# Computed effective electron mass and band gap for a set of crystals that contain barium

Using FLEUR MaX-R8.1 at the PW91 level, we have calculated the effective electron mass and band gap of 12 crystals that contain barium. The results are collected in the table below. The calculations employ structures relaxed in advance with PBEsol. The mean atomic mass is not a calculated quantity but follows directly from the chemical formula.

| crystal | structure | electron mass (mₑ) | band gap (eV) | mean atomic mass (u) |
|---|---|---|---|---|
| Ba2LaSbO6 | C2/m | 0.60 | 4.1 | 63.1 |
| Ba3SeO2 | I4/mmm | 0.43 | 1.8 | 87.2 |
| Ba3TeO2 | I4/mmm | 0.34 | 1.5 | 95.3 |
| Ba2TiPbO6 | Fm-3m | 0.37 | 1.6 | 62.6 |
| BaSrCa2F8 | P2/m | 0.55 | 6.7 | 38.1 |
| BaSrHf2O6 | P4/mmm | 0.47 | 3.8 | 67.8 |
| BaSrScTaO6 | F-43m | 0.57 | 3.2 | 54.7 |
| BaSrF4 | R-3m | 0.50 | 6.9 | 50.2 |
| BaNa4S2Cl2 | P4/mmm | 0.38 | 2.4 | 40.5 |
| BaNa4S2Br2 | P4/mmm | 0.34 | 2.2 | 50.4 |
| Ba2TiPbO6 | P4/mmm | 0.29 | 0.8 | 62.6 |
| Ba3SO2 | I4/mmm | 0.46 | 1.9 | 79.3 |

In broad terms, the band gap tends to be larger where the effective electron mass is larger. Ba2LaSbO6 and BaSrF4 run counter to this tendency. The effective electron mass of Ba2LaSbO6 (0.60 mₑ) exceeds that of BaSrF4 (0.50 mₑ), whereas the band gap of Ba2LaSbO6 (4.1 eV) is smaller than that of BaSrF4 (6.9 eV). A mean band gap of 5.2 eV is obtained for the 4 crystals that contain strontium, as opposed to 2.0 eV for the rest of the set. Band gaps from PW91 are usually underestimated in comparison with measurement.